### Crystals of space group P4/mmm that contain oxygen: maximum atomic spin moments

The maximum atomic spin moments tabulated here were calculated for 18 crystals of space group P4/mmm that contain oxygen. The calculations used r2SCAN and were run in VASP 6.6.1. Note on method: the structures were relaxed with PBE ahead of, and independently of, the calculations reported here. Unlike the other columns, the mean atomic mass is taken from the formula rather than from the calculations.

<table>
<tr><th>crystal</th><th>max. spin moment of an atom (μB)</th><th>mean atomic mass (u)</th></tr>
<tr><td>NaLaRu2O6</td><td>0.0</td><td>46.0</td></tr>
<tr><td>CrMoO6</td><td>0.5</td><td>30.5</td></tr>
<tr><td>SrRuNO2</td><td>0.6</td><td>46.9</td></tr>
<tr><td>Ba2TaRuO6</td><td>0.8</td><td>65.3</td></tr>
<tr><td>Ba2NbRuO6</td><td>0.9</td><td>56.5</td></tr>
<tr><td>Ba3NiP2O</td><td>1.0</td><td>78.4</td></tr>
<tr><td>Ba2VRuO6</td><td>1.1</td><td>52.3</td></tr>
<tr><td>SrCoCO2</td><td>1.1</td><td>38.1</td></tr>
<tr><td>Sr2HfRuO6</td><td>1.5</td><td>55.1</td></tr>
<tr><td>Ba2VMoO6</td><td>1.5</td><td>51.8</td></tr>
<tr><td>Ca2TaVO6</td><td>1.7</td><td>40.8</td></tr>
<tr><td>Sr2TaVO6</td><td>1.8</td><td>50.3</td></tr>
<tr><td>Ba2MnCoO6</td><td>2.8</td><td>48.5</td></tr>
<tr><td>Sr2MnSnO6</td><td>2.9</td><td>44.5</td></tr>
<tr><td>NaScFe2O4</td><td>3.3</td><td>30.5</td></tr>
<tr><td>SrFe2SnO6</td><td>3.3</td><td>41.4</td></tr>
<tr><td>Ba2NbFeO6</td><td>4.0</td><td>51.9</td></tr>
<tr><td>SmTiSO2</td><td>5.3</td><td>52.5</td></tr>
</table>

In this table the mean atomic mass and the maximum atomic spin moment vary without any obvious connection to one another. The maximum atomic spin moments of Ba2VMoO6 and Ba2NbFeO6, at 1.5 μB and 4.0 μB, are well apart, even though their mean atomic masses are nearly equal at 51.8 u and 51.9 u. Moving down the group within the series Ba2VRuO6 1.1 μB, Ba2NbRuO6 0.9 μB, Ba2TaRuO6 0.8 μB, the maximum atomic spin moment goes down each time.